**Values of layer spacing, mean nearest-neighbour distance and band gap in a set of sheets that contain indium**

The table lists the layer spacing, mean nearest-neighbour distance and band gap of 10 sheets that contain indium, calculated with r2SCAN+D4 in the unnamed plane-wave code.

| crystal | form | layer spacing (Å) | mean nearest-neighbour distance (Å) | band gap (eV) |
|---|---|---|---|---|
| InSe | 2 layers | 4.8693 | 2.6604 | 1.846 |
| GaInS2 | 2 layers | 8.0539 | 2.4298 | 1.856 |
| In6Te2Se3S | 2 layers | 8.7099 | 2.6436 | 1.438 |
| In2TeSe | 3 layers | 8.7142 | 2.7429 | 0.892 |
| GaInTe2 | parallel, Te over Ga | 8.7938 | 2.6854 | 1.220 |
| InS | 2 layers | 4.5006 | 2.5379 | 2.334 |
| GaInSe2 | 2 layers | 8.3480 | 2.5558 | 1.488 |
| Ga3InSe4 | 2 layers | 8.1702 | 2.4740 | 1.792 |
| In2SeS | 2 layers | 8.1760 | 2.5844 | 1.658 |
| AlIn3Se4 | 4 layers | 4.8858 | 2.5429 | 1.698 |

Of all entries, InS has the largest band gap, at 2.334 eV, and In2TeSe the smallest band gap, at 0.892 eV. Across the table, a larger band gap generally occurs with a smaller layer spacing. GaInS2 runs against this trend: its band gap is larger than that of InSe (1.856 eV against 1.846 eV), yet its layer spacing is larger (8.0539 Å against 4.8693 Å). The band gap of InSe (1.846 eV) is close to that of GaInS2 (1.856 eV), yet their layer spacing values differ clearly (4.8693 Å and 8.0539 Å). Grouping the crystals by whether they contain tellurium gives a mean band gap of 1.183 eV for the 3 that do and 1.810 eV for the others.